# Films that contain germanium: minimum direct gap and ionisation energy

The following table holds 11 films that contain germanium. For each of them the minimum direct gap and ionisation energy were calculated with PBE, and the program used was GPAW. The atomic positions and cell shapes come from an earlier relaxation with PBEsol.

| crystal | crystal structure | film | minimum direct gap (eV) | ionisation energy (eV) |
|---|---|---|---|---|
| Ge2SiN4(010) | P2_1/m | 7.6 Å | 1.039 | 5.86 |
| GeO2(100) | P4_12_12 | 5.0 Å | 3.674 | 8.39 |
| Ge3Sn2Te3Se2(010) | Cm | 6.3 Å | 0.335 | 4.37 |
| CaCdGeP2(11-20) | P6_3mc | 4.0 Å | 0.713 | 4.37 |
| Si5Ge4C(100) | Imm2 | 3.7 Å | 1.032 | 4.98 |
| ZrGeO4(010) | Cmmm | 16.7 Å | 1.016 | 7.11 |
| MgGeO3(001) | C2/c | 10.2 Å | 2.735 | 6.31 |
| GeSnO4(100) | P-42_1m | 4.6 Å | 2.662 | 8.22 |
| GeSe(11-20) | R3m | 15.7 Å | 0.666 | 4.63 |
| Si5Ge(100) | I-4m2 | 7.7 Å, H-capped | 1.263 | 4.62 |
| VGe2Sb(11-20) | R3m | 3.6 Å | 0.417 | 4.69 |

Of all the crystals in the table, GeO2(100) has the largest minimum direct gap, 3.674 eV, and Ge3Sn2Te3Se2(010) the smallest, 0.335 eV. Crystals with a larger minimum direct gap mostly have a higher ionisation energy as well. Si5Ge(100) and ZrGeO4(010) go against the tendency. Although the minimum direct gap of Si5Ge(100) is larger (1.263 eV versus 1.016 eV), its ionisation energy is lower than that of ZrGeO4(010) (4.62 eV versus 7.11 eV). The 4 crystals that contain oxygen have a mean minimum direct gap of 2.522 eV, the others one of 0.781 eV. The minimum direct gap hardly differs between Si5Ge4C(100) (1.032 eV) and ZrGeO4(010) (1.016 eV). Their ionisation energies, however, are quite different, 4.98 eV against 7.11 eV.